Calculated net spin moments per atom for crystals that contain caesium

The table below lists the net spin moments per atom of 9 crystals that contain caesium, calculated with PBE in SIESTA. The relaxation of the structures was done separately, with PBEsol, before these calculations. I added the mean atomic mass for comparison. It comes from the formula, not from the calculations.

```
crystal     structure  net moment per atom (μB)  mean atomic mass (u)
Cs2CoSe2         Ibam                      0.60                  96.5
CsVBr3       P6_3/mmc                      0.60                  84.7
CsFe2SiAs        I4mm                      0.49                  69.5
CsCrCl3          C2/m                      0.80                  58.3
Cs2NaFeF6       Fm-3m                      0.50                  45.9
Cs2NaMnF6       Fm-3m                      0.40                  45.8
CsCrF4          P-62m                      0.50                  43.5
Cs3V2CrF12       Amm2                      0.39                  43.4
CsVF4           P-62m                      0.33                  43.3
```

On the whole, the mean atomic mass tends to be higher where the net spin moment per atom is larger. Compare CsCrCl3 and Cs2CoSe2: the net spin moment per atom is larger for CsCrCl3 (0.80 μB, against 0.60 μB), but the mean atomic mass is lower (58.3 u, against 96.5 u). The smallest net spin moment per atom belongs to CsVF4, at 0.33 μB. The largest belongs to CsCrCl3, at 0.80 μB.